We calculated the formation energy, volume per atom and density of 9 crystals of space group P3m1 with MACE-MPA-0, using MACE 0.3.16. The results are collected in the table.

\begin{tabular}{lrrr}
\hline
crystal & formation energy (eV/atom) & volume per atom (Å³) & density (g/cm³) \\
\hline
ZrTiMo4N6 & -0.679 & 10.4 & 8.074 \\
Al2InP3 & -0.467 & 22.5 & 3.212 \\
CuBiO2 & -0.750 & 16.4 & 7.700 \\
Ir3Ru7 & -0.022 & 14.0 & 15.220 \\
Hg2PBr & 0.003 & 27.3 & 7.797 \\
Y2Al3BN6 & -0.983 & 12.5 & 3.906 \\
ZrHfN2 & -1.788 & 12.0 & 10.331 \\
AlBN2 & -0.975 & 8.3 & 3.297 \\
In4B2Sb5N & 0.208 & 24.4 & 6.250 \\
\hline
\end{tabular}

There was a general trend in the table for the formation energy to be higher when the volume per atom was larger. An exception to this was found in Y2Al3BN6 compared with ZrTiMo4N6: 12.5 Å³ against 10.4 Å³ for the volume per atom, which is larger for Y2Al3BN6, but -0.983 eV/atom against -0.679 eV/atom for the formation energy, which is lower for Y2Al3BN6.

Another case that did not fit was ZrHfN2 compared with AlBN2. With 12.0 Å³, ZrHfN2 had the larger volume per atom of the two (AlBN2: 8.3 Å³). Its formation energy, however, was lower, with -1.788 eV/atom for ZrHfN2 and -0.975 eV/atom for AlBN2. For the 5 crystals that contain nitrogen, the mean formation energy came to -0.843 eV/atom, compared with -0.309 eV/atom for the others.